## Computed minimum direct gaps of crystals of space group Cmcm

The minimum direct gaps of 13 crystals of space group Cmcm were calculated with r2SCAN in VASP 6.6.1 and are listed below. The geometries used here come from a relaxation with PBEsol. Unlike the other columns, the mean atomic mass is not a result of the calculations but of the formula.

<table>
<tr><th>crystal</th><th>minimum direct gap (eV)</th><th>mean atomic mass (u)</th></tr>
<tr><td>RbClO4</td><td>6.34</td><td>31</td></tr>
<tr><td>NaH2ClO</td><td>5.92</td><td>15</td></tr>
<tr><td>MgZr2O5</td><td>5.03</td><td>36</td></tr>
<tr><td>SrHfO3</td><td>4.60</td><td>63</td></tr>
<tr><td>SrZrO3</td><td>4.14</td><td>45</td></tr>
<tr><td>Al2SnO5</td><td>4.00</td><td>32</td></tr>
<tr><td>Na2SnO3</td><td>2.59</td><td>35</td></tr>
<tr><td>CdAgPO4</td><td>2.29</td><td>45</td></tr>
<tr><td>Cs2PbO3</td><td>2.10</td><td>87</td></tr>
<tr><td>Rb2PbO3</td><td>1.85</td><td>71</td></tr>
<tr><td>WO3</td><td>1.62</td><td>58</td></tr>
<tr><td>InBr</td><td>1.31</td><td>97</td></tr>
<tr><td>CuAgS</td><td>0.56</td><td>68</td></tr>
</table>

The minimum direct gap tends to be smaller where the mean atomic mass is higher. This does not hold for SrHfO3 and Na2SnO3. The mean atomic mass of SrHfO3, 63 u, exceeds the 35 u of Na2SnO3, but the minimum direct gap of SrHfO3 is larger: 4.60 eV against 2.59 eV. The largest minimum direct gap belongs to RbClO4, at 6.34 eV. The smallest belongs to CuAgS, at 0.56 eV.